Below are 10 crystals that contain nitrogen. For each one, the table shows the Poisson's ratio, Young's modulus, maximum zone-centre phonon frequency without LO shift and bulk modulus that come out of our SevenNet-l3i5 calculations in SevenNet 0.13.0.

```
crystal    structure  Poisson's ratio  Young's modulus (GPa)  max. phonon at Γ, no LO shift (cm⁻¹)  bulk modulus (GPa)
Zr3Ge3N8          C2            0.325                 151.36                                821.59               144.1
ScAlInN3        C2/m            0.295                 217.24                                690.29               176.7
Hf3Ta3C2N         P3            0.336                 192.71                                495.11               195.5
Ta3W3C2N          P3            0.358                 209.42                                556.68               245.6
Zr2Hf3N5        Immm            0.295                 314.02                                507.51               255.8
HfV2MoN4        P2/m            0.326                 269.58                                608.67               258.1
Nb2WCN2           Pm            0.372                 209.98                                699.25               273.3
HfTiN2          C2/m            0.296                 336.50                                619.74               274.8
TiRuCN        P4/mmm            0.391                 182.68                                550.62               280.4
HfWCN           P3m1            0.349                 283.26                                750.67               313.3
```

Knowing the Poisson's ratio of a crystal here tells us little about its maximum zone-centre phonon frequency without LO shift. Zr3Ge3N8 has the highest maximum zone-centre phonon frequency without LO shift in the table, 821.59 cm⁻¹, and Hf3Ta3C2N has the lowest, 495.11 cm⁻¹. Compare Zr3Ge3N8 and HfV2MoN4. Their Poisson's ratio is nearly equal (0.325 and 0.326), while their maximum zone-centre phonon frequency without LO shift is clearly apart (821.59 cm⁻¹ and 608.67 cm⁻¹). Keep in mind that calculations like these cannot show whether every one of these crystals can be made. Some exist only on paper.